Computed values of band gap and effective hole mass for crystals that contain yttrium

Calculations with r2SCAN+rVV10 in VASP yield the band gap and effective hole mass of 13 crystals that contain yttrium, which the table collects. All structures used here had first been relaxed with r2SCAN.

```
crystal            band gap (eV)  hole mass (mₑ)
Y2CdSe4 (spinel)            1.06             0.4
YSc2AlN4 (Cm)               0.80             0.5
YSc2In2N5 (Cmcm)            1.26             0.6
YCrO3 (Pnma)                2.02             2.6
CaY4CdSe8 (F-43m)           1.73             0.6
YAl2In2N5 (I-4m2)           1.27             0.8
YAlO3 (P6_3/mmc)            4.29             1.2
CaY2Se4 (spinel)            2.56             0.7
YScN2 (Pmmn)                0.43             0.4
YAl4N5 (I4/mmm)             1.15             0.3
La2YAl3O9 (P-3m1)           3.74             0.9
Lu3Y3Ta2O14 (C2)            3.90             1.8
Y12SiO20 (I23)              3.44             1.7
```

No crystal here exceeds YCrO3 in effective hole mass, and none falls below YAl4N5. On the whole, a larger band gap goes with a larger effective hole mass. The tendency does not hold for YAlO3 and YCrO3. Although YAlO3 has a larger band gap (4.29 eV, compared with 2.02 eV), its effective hole mass is smaller: 1.2 mₑ against 2.6 mₑ. Taking the 5 crystals that contain oxygen as a group, their mean effective hole mass is 1.6 mₑ, against 0.5 mₑ for all others. Whether every one of these crystals can actually be made is not settled by such calculations. Some are known only on paper.